### Computed effective electron mass and effective hole mass, crystals that contain indium

The table below lists the effective electron mass and effective hole mass of 6 crystals that contain indium, which we calculate with revPBE+D3(BJ) in CP2K. We relax the crystal structures with r2SCAN before these calculations. The column for mean atomic mass comes from the formula alone.

| crystal | mean atomic mass (u) | electron mass (mₑ) | hole mass (mₑ) |
|---|---|---|---|
| AlIn2As3 (Pm) | 80.2 | 0.03 | 0.07 |
| Al2GaIn3As6 (Pm) | 76.5 | 0.03 | 0.08 |
| AlGaInAs3 (Pm) | 72.7 | 0.04 | 0.10 |
| Al2Ga3InAs6 (Pm) | 69.0 | 0.05 | 0.12 |
| AlInSe3 (Cm) | 75.7 | 0.14 | 0.82 |
| AlInS3 (Cm) | 47.6 | 0.19 | 1.36 |

As a rule, where the effective hole mass is larger, the effective electron mass is larger too. For the 3 crystals that contain gallium, the mean effective electron mass is 0.04 mₑ. For all others it is 0.12 mₑ.